For 16 crystals of space group P3m1, the volume per atom, density and density of states near the Fermi level were calculated with LDA using Quantum ESPRESSO. The results are given in the table.

```
crystal     volume per atom (Å³)  density (g/cm³)  DOS within 0.2 eV of the Fermi level (states/eV per atom)
MnFeCo                       9.7              9.6                                                      1.351
ZrHfTiN3                    10.6              9.4                                                      0.327
MoSiC2                      11.1              5.5                                                      0.406
MnFePt                      11.7             14.5                                                      1.255
B2TeC                       12.2              5.5                                                      0.258
Ni2PdPtSi2                  12.7             10.3                                                      0.391
TaNbN                       13.1             12.2                                                      0.374
Ta2GeSnC2                   16.4              9.7                                                      0.548
HfMoSi                      16.9              9.9                                                      0.516
PtTeS                       19.7             10.0                                                      0.266
Al3Sb2N                     21.5              4.4                                                      0.285
CdSiAs2                     23.7              5.1                                                      0.379
Ga2BSb3                     24.1              5.9                                                      0.041
SiSn                        26.1              4.7                                                      0.176
In2SbP                      28.9              5.5                                                      0.057
GaIn2Sb3                    31.6              5.8                                                      0.041
```

The density of states near the Fermi level is almost equal for TaNbN and CdSiAs2, at 0.374 states/eV per atom and 0.379 states/eV per atom. The volume per atom, in contrast, is 13.1 Å³ for TaNbN and 23.7 Å³ for CdSiAs2. In general, the volume per atom is smaller where the density of states near the Fermi level is higher. Compared with ZrHfTiN3, Ta2GeSnC2 has a higher density of states near the Fermi level (0.548 states/eV per atom against 0.327 states/eV per atom) and nevertheless a larger volume per atom (16.4 Å³ against 10.6 Å³). A further exception is CdSiAs2: its density of states near the Fermi level of 0.379 states/eV per atom is higher than that of B2TeC (0.258 states/eV per atom), yet its volume per atom of 23.7 Å³ is larger than that of B2TeC (12.2 Å³). A mean density of states near the Fermi level of 0.106 states/eV per atom is found for the 4 crystals that contain antimony, and one of 0.521 states/eV per atom for the rest.